# Calculated maximum atomic spin moment and mean nearest-neighbour distance of crystals that contain iron

The table below lists maximum atomic spin moment and mean nearest-neighbour distance for 13 crystals that contain iron. All values were calculated with PBEsol in GPAW. These results do not tell us if every crystal listed can be made. Some exist only on paper.

```
crystal      structure  max. spin moment of an atom (μB)  mean nearest-neighbour distance (Å)
Fe7W             Im-3m                             2.408                               2.4686
SrFeO2          P4/mmm                             2.725                               2.0953
LaFeBi2O6           R3                             3.891                               2.1423
Fe6SiGe2         P-62m                             2.247                               2.3664
FeCo2Se4          C2/m                             0.968                               2.3487
FeCo              P2/c                             2.555                               2.4186
FeCo2Ge        Heusler                             2.742                               2.4533
Sr2FeBiO6        Fm-3m                             2.475                               2.1065
FeMo6Se8           R-3                             2.993                               2.4942
YFe2Ge2         I4/mmm                             0.775                               2.4699
Fe2CoIr           Cmmm                             2.645                               2.4295
MnFe2Co2Ni7      P-4m2                             2.883                               2.4516
Cs4LiFeBr8      P4/mmm                             2.515                               2.7774
```

The maximum atomic spin moment ranges from 0.775 μB for YFe2Ge2 to 3.891 μB for LaFeBi2O6. The maximum atomic spin moment does not follow the mean nearest-neighbour distance in any obvious way here. The 3 crystals that contain oxygen have a mean maximum atomic spin moment of 3.030 μB, compared with 2.273 μB for the rest. The mean nearest-neighbour distance hardly separates Fe6SiGe2 (2.3664 Å) from FeCo2Se4 (2.3487 Å), whereas the maximum atomic spin moment does (2.247 μB versus 0.968 μB).